Crystals that contain gold: degree of spin polarisation near the Fermi level, density of states near the Fermi level and net spin moment per atom

Listed below are 10 crystals that contain gold with their degree of spin polarisation near the Fermi level, density of states near the Fermi level and net spin moment per atom, as computed with r2SCAN in the unnamed code. Before these calculations, the structures had been relaxed with PBEsol. The mean atomic mass is determined by the formula and requires no calculation.

```
crystal	mean atomic mass (u)	degree of spin polarisation (%)	DOS within 0.2 eV of the Fermi level (states/eV per atom)	net moment per atom (μB)
Au7Mo (Fm-3m)	184	22.9	0.39	0.5
CrAu7 (Fm-3m)	179	24.3	0.27	0.6
FeNiAu2 (P4/mmm)	127	70.8	0.86	1.0
TiAu (Pmma)	122	32.2	0.68	0.5
In2Co2Au (P3m1)	109	39.3	0.62	0.6
Co2AgAu (P-6m2)	106	55.9	0.63	0.9
Al2Co3Au3 (Fmmm)	103	14.3	0.45	0.5
In3Co4Au (P-6m2)	97	61.6	0.82	1.0
Fe6AuPt (P4/mmm)	91	72.8	0.95	2.2
Fe3CoAuPd (Amm2)	88	56.2	0.58	1.8
```

Fe6AuPt has the highest degree of spin polarisation near the Fermi level in the table, 72.8 %. The lowest value, 14.3 %, belongs to Al2Co3Au3. The table shows a tendency for the net spin moment per atom to rise with the degree of spin polarisation near the Fermi level.

Although FeNiAu2 has a higher degree of spin polarisation near the Fermi level than Fe3CoAuPd (70.8 % and 56.2 %), its net spin moment per atom of 1.0 μB is smaller than the 1.8 μB of Fe3CoAuPd. Co2AgAu and Fe3CoAuPd have nearly the same degree of spin polarisation near the Fermi level (55.9 % and 56.2 %) but clearly different values of net spin moment per atom (0.9 μB and 1.8 μB).